Summary of computed maximum atomic spin moments for crystals that contain vanadium

We calculated the maximum atomic spin moments of 14 crystals that contain vanadium with PBEsol as implemented in FLEUR MaX-R8.1, and the values are collected in the table. Unlike the other columns, the mean atomic mass was derived from the chemical formula rather than from the calculations.

| crystal | structure | mean atomic mass (u) | max. spin moment of an atom (μB) |
|---|---|---|---|
| Hf2VN3 | P2/m | 75 | 1.163 |
| LuVCd | Fmm2 | 113 | 2.372 |
| LuVIn | Fmm2 | 114 | 2.087 |
| Ta2NbVS8 | Pmmm | 64 | 0.734 |
| VPd3 | I4/mmm | 93 | 0.335 |
| TiNbVWO8 | Pmmm | 42 | 1.340 |
| Sr2VReS6 | Fm-3m | 60 | 0.751 |
| VW4N5 | I4/m | 86 | 1.612 |
| Li2VMn3O8 | R-3m | 26 | 2.379 |
| VSe | Cmcm | 65 | 2.004 |
| Ti3VO8 | C2/m | 27 | 0.735 |
| TiV3O8 | P2/m | 27 | 0.982 |
| NbVIr2O8 | Pmmm | 55 | 0.746 |
| HfNb2VN4 | P2/m | 59 | 0.565 |

The data gave no indication that the maximum atomic spin moment and the mean atomic mass were related. The crystals LuVCd and Li2VMn3O8 had nearly the same maximum atomic spin moment (2.372 μB and 2.379 μB) but clearly different values of mean atomic mass (113 u and 26 u).